Point defects in crystals that contain lanthanum: maximum atomic spin moment and gap between filled and empty levels

The table lists the maximum atomic spin moment and gap between filled and empty levels of 9 point defects in crystals that contain lanthanum, calculated with PBE in GPAW 26.7.0.

```
crystal    crystal structure                                                                  defect  max. spin moment of an atom (μB)  gap between filled and empty levels (eV)
LaCuO2                  R-3m  Cu vacancy, −1.5% biaxial strain in the (0001) plane, cell of 27 atoms                             0.100                                     0.000
La2O3                  P-3m1    La vacancy, +2% biaxial strain in the (0001) plane, cell of 29 atoms                             0.194                                     0.000
CaLa2SnO6                R-3                                              Sb-doped, cell of 40 atoms                             0.215                                     0.000
LaTaSi2O8              I-4m2                                              In-doped, cell of 36 atoms                             0.117                                     0.000
LaY5O9                    Cm                                                                  20% Sr                             0.209                                     0.025
KLaTi2O6                Amm2                                               P-doped, cell of 30 atoms                             0.295                                     0.172
LaYTa2O8                  P2                              Ta vacancy (site 2 of 2), cell of 23 atoms                             0.158                                     0.356
LaYNb2O8                  C2                       La-on-Nb antisite (site 2 of 2), cell of 24 atoms                             0.292                                     0.377
LaY2ScO6                  R3                                              Zr-doped, cell of 30 atoms                             0.350                                     0.403
```

At 0.350 μB, the maximum atomic spin moment of Zr-doped LaY2ScO6 is the largest. At 0.100 μB, that of the Cu vacancy in LaCuO2 is the smallest. Where the maximum atomic spin moment is larger, the gap between filled and empty levels tends to be larger as well.

Compare Sb-doped CaLa2SnO6 and the Ta vacancy in LaYTa2O8: Sb-doped CaLa2SnO6 has the larger maximum atomic spin moment (0.215 μB, 0.158 μB), but the smaller gap between filled and empty levels (0.000 eV, 0.356 eV). P-doped KLaTi2O6 and the La-on-Nb antisite in LaYNb2O8 nearly match in maximum atomic spin moment (0.295 μB, 0.292 μB). In gap between filled and empty levels they clearly do not (0.172 eV, 0.377 eV).